# Calculated values of density of states near the Fermi level and work function for films with (100) faces

I computed the density of states near the Fermi level and work function of 13 films with (100) faces at the optB86b-vdW level with VASP 6.6.1, and the table below summarizes the values. I took the geometries from a prior relaxation with PBEsol.

| crystal | crystal structure | film | DOS within 0.2 eV of the Fermi level (states/eV per atom) | work function (eV) |
|---|---|---|---|---|
| BaMg2Ge2(100) | – | 9 Å, Mg at the surface | 0.318 | 3.32 |
| ZrTiSi2(100) | – | 7 Å, Zr at the surface | 0.521 | 3.73 |
| HfWO4(100) | Pmmm | 7.6 Å | 0.275 | 3.75 |
| NbAsP(100) | – | 8 Å, As at the surface | 0.430 | 3.92 |
| Sn(100) | I4_1/amd | 14.6 Å | 0.576 | 4.28 |
| WMo(100) | Cmmm | 9.4 Å | 0.999 | 4.29 |
| Ta2AlGa4In(100) | – | 8 Å, In at the surface | 0.548 | 4.55 |
| InNiPdSb(100) | – | 7 Å, In at the surface | 0.441 | 4.61 |
| InNi2AuPd2Sb2(100) | – | 7 Å, Au at the surface | 0.636 | 4.71 |
| Co4Pd3(100) | C2/m | 15.6 Å | 1.043 | 4.90 |
| MoGe2(100) | Pnma | 9.5 Å | 0.589 | 4.91 |
| NbNi3(100) | Pmmn | 8.4 Å | 0.713 | 4.94 |
| Ir2SeO3(100) | – | 9 Å, Se at the surface | 0.616 | 5.09 |

- The smallest work function in this set is that of BaMg2Ge2(100) (3.32 eV), and the largest is that of Ir2SeO3(100) (5.09 eV).
- Looking at the densities of states near the Fermi level and work functions together, a higher density of states near the Fermi level is mostly accompanied by a larger work function.
- For WMo(100) and MoGe2(100), the trend is reversed: WMo(100) has the higher density of states near the Fermi level of the two (0.999 states/eV per atom and 0.589 states/eV per atom), but the work function of WMo(100) (4.29 eV) is smaller than that of MoGe2(100) (4.91 eV).
- Likewise, Sn(100) does not follow the trend when compared with InNiPdSb(100). With a density of states near the Fermi level of 0.576 states/eV per atom, Sn(100) exceeds the 0.441 states/eV per atom of InNiPdSb(100), while its work function (4.28 eV) is smaller than the 4.61 eV found for InNiPdSb(100).